# Calculated effective hole mass and effective electron mass of crystals of space group Cm

This table reports calculated effective hole mass and effective electron mass for 15 crystals of space group Cm. The calculations were made with PBE+D3(BJ) in GPAW. All structures had first been relaxed using PBE.

\begin{tabular}{lrr}
\hline
crystal & hole mass (mₑ) & electron mass (mₑ) \\
\hline
Al6SbAs3P2 & 0.29 & 0.18 \\
MgZn3Se4 & 0.33 & 0.11 \\
MgZn3Te4 & 0.26 & 0.10 \\
MgZn3O4 & 0.67 & 0.20 \\
Ga8SbP7 & 0.20 & 0.10 \\
AlInSbP & 0.12 & 0.06 \\
Al2Ga4As3P3 & 0.23 & 0.10 \\
AlGa5SbP5 & 0.18 & 0.09 \\
AlGa3AsP3 & 0.21 & 0.12 \\
MgZn3S4 & 0.52 & 0.19 \\
Al5Sb2As2P & 0.33 & 0.36 \\
Al3GaO6 & 4.21 & 0.36 \\
AlGaIn2O6 & 2.92 & 0.21 \\
Ga3In3As2P4 & 0.08 & 0.03 \\
Zn2CdHgTe4 & 0.12 & 0.04 \\
\hline
\end{tabular}

Where one crystal has a larger effective hole mass than another, its effective electron mass is in most cases larger too. MgZn3O4 does not fit this tendency: its effective hole mass is larger than that of Al5Sb2As2P (0.67 mₑ against 0.33 mₑ), yet its effective electron mass is smaller (0.20 mₑ against 0.36 mₑ).

Whether each of these crystals can actually be made is not shown by such calculations. Some are known only on paper.